Crystals of space group P2 that contain oxygen with their calculated lattice parameter a, band gap and lattice parameter b

The table lists the lattice parameter a, band gap and lattice parameter b of 9 crystals of space group P2 that contain oxygen. All values were calculated with PBE in CP2K.

| crystal | a (Å) | band gap (eV) | b (Å) |
|---|---|---|---|
| ZrGePbO6 | 5.866 | 2.108 | 6.5719 |
| ZrSiGeO6 | 5.352 | 4.504 | 6.1810 |
| InCuW2O8 | 4.874 | 0.505 | 5.9065 |
| HfSn3O8 | 4.870 | 1.727 | 5.8232 |
| SiSnCO6 | 4.756 | 2.378 | 5.4961 |
| GaCuW2O8 | 4.664 | 0.493 | 5.7199 |
| TaAl2BiO8 | 4.640 | 0.965 | 5.6117 |
| AlCuW2O8 | 4.590 | 0.738 | 5.6404 |
| TaAl2SbO8 | 4.566 | 2.512 | 5.5283 |

There is a broad trend in the table. A larger lattice parameter a tends to go with a larger lattice parameter b, though not in every case. SiSnCO6 and AlCuW2O8 go against this. Although SiSnCO6 has the larger lattice parameter a of the two (4.756 Å and 4.590 Å), its lattice parameter b of 5.4961 Å is smaller than the 5.6404 Å of AlCuW2O8.

The lattice parameter a is largest for ZrGePbO6, at 5.866 Å, and smallest for TaAl2SbO8, at 4.566 Å. Taken as a group, the 3 crystals that contain aluminium have a mean lattice parameter a of 4.599 Å. The remaining crystals have a mean of 5.064 Å.